# Poisson's ratio, transverse speed of sound, Young's modulus and mean nearest-neighbour distance for a set of crystals that contain antimony

Here are 16 crystals that contain antimony with their Poisson's ratio, transverse speed of sound, Young's modulus and mean nearest-neighbour distance. None of these numbers were measured. They come from PET-OMat-S calculations run in UPET.

\begin{tabular}{lrrrrr}
\hline
crystal & structure & Poisson's ratio & transverse speed of sound (km/s) & Young's modulus (GPa) & mean nearest-neighbour distance (Å) \\
\hline
Ga4SbN3 & P6\_3mc & 0.378 & 2.05 & 68 & 2.09 \\
Li4Ag2BiSb & P-4m2 & 0.367 & 1.41 & 34 & 2.90 \\
Mg6AuSb & Amm2 & 0.339 & 1.84 & 40 & 2.89 \\
In8CdHgSb8Se2 & Cm & 0.313 & 1.72 & 43 & 2.80 \\
In4Sb2AsP & Pmm2 & 0.286 & 2.03 & 55 & 2.73 \\
WMoSb2 & P-6m2 & 0.283 & 2.61 & 189 & 2.74 \\
In4SbAsP2 & C2 & 0.281 & 2.22 & 63 & 2.64 \\
AlGaIn2Sb3As & Pmm2 & 0.271 & 2.16 & 60 & 2.67 \\
Al8SbAs2P5 & R3m & 0.262 & 3.69 & 102 & 2.41 \\
Sr2Mg3CdBi2Sb2 & Cm & 0.260 & 1.94 & 50 & 3.03 \\
Ga4BiSbAsP & Cm & 0.257 & 2.27 & 71 & 2.50 \\
K2BiSbTe4 & C2/m & 0.253 & 1.69 & 37 & 3.24 \\
Ga7Sb4P3 & R3m & 0.250 & 2.55 & 79 & 2.50 \\
Ga3SbP2 & I-4m2 & 0.246 & 2.86 & 94 & 2.46 \\
KSbN2O8 & R-3 & 0.195 & 3.01 & 77 & 1.56 \\
B3SbAsP & Cm & 0.162 & 4.64 & 248 & 2.04 \\
\hline
\end{tabular}

- At the top for mean nearest-neighbour distance stands K2BiSbTe4, with 3.24 Å. At the bottom stands KSbN2O8, with 1.56 Å.
- Crystals with a larger mean nearest-neighbour distance mostly have a lower transverse speed of sound. The rule is not strict, though.
- Not every crystal fits. WMoSb2 has a larger mean nearest-neighbour distance than Ga4SbN3, 2.74 Å against 2.09 Å. Yet its transverse speed of sound is higher, 2.61 km/s against 2.05 km/s.

Keep in mind that a calculated crystal is not always a real one. These results do not show whether each can be made, and some exist only on paper.